### Films that contain aluminium: computed surface energy and net spin moment per atom

The table lists the surface energy and net spin moment per atom of 6 films that contain aluminium, which we calculate with PBEsol in the unnamed code.

<table>
<tr><th>crystal</th><th>crystal structure</th><th>film</th><th>surface energy (J/m²)</th><th>net moment per atom (μB)</th></tr>
<tr><td>Li2VAlO4(100)</td><td>Pmmn</td><td>8.1 Å</td><td>0.71</td><td>0.25</td></tr>
<tr><td>MnAl2Co(110)</td><td>P4/mmm</td><td>4.0 Å</td><td>2.29</td><td>0.65</td></tr>
<tr><td>AlFe3(111)</td><td>Cu3Au type</td><td>4.2 Å</td><td>2.33</td><td>1.78</td></tr>
<tr><td>MnAl2Si(10-10)</td><td>P6_3/mmc</td><td>10.3 Å</td><td>2.34</td><td>0.25</td></tr>
<tr><td>Al4Co3Ni2Ru3(100)</td><td>P2/m</td><td>18.2 Å</td><td>2.36</td><td>0.21</td></tr>
<tr><td>V2AlFe3(101)</td><td>P4/mmm</td><td>10.8 Å</td><td>3.22</td><td>0.13</td></tr>
</table>

The table shows a tendency for the net spin moment per atom to decrease as the surface energy increases. A comparison of AlFe3(111) and Li2VAlO4(100) runs against this tendency. AlFe3(111) has the higher surface energy of the two (2.33 J/m² against 0.71 J/m²), while its net spin moment per atom (1.78 μB) is larger than that of Li2VAlO4(100) (0.25 μB). The surface energy spans from 0.71 J/m² for Li2VAlO4(100) to 3.22 J/m² for V2AlFe3(101). AlFe3(111) and Al4Co3Ni2Ru3(100) have nearly the same surface energy (2.33 J/m² and 2.36 J/m²), but clearly different values of the net spin moment per atom (1.78 μB and 0.21 μB).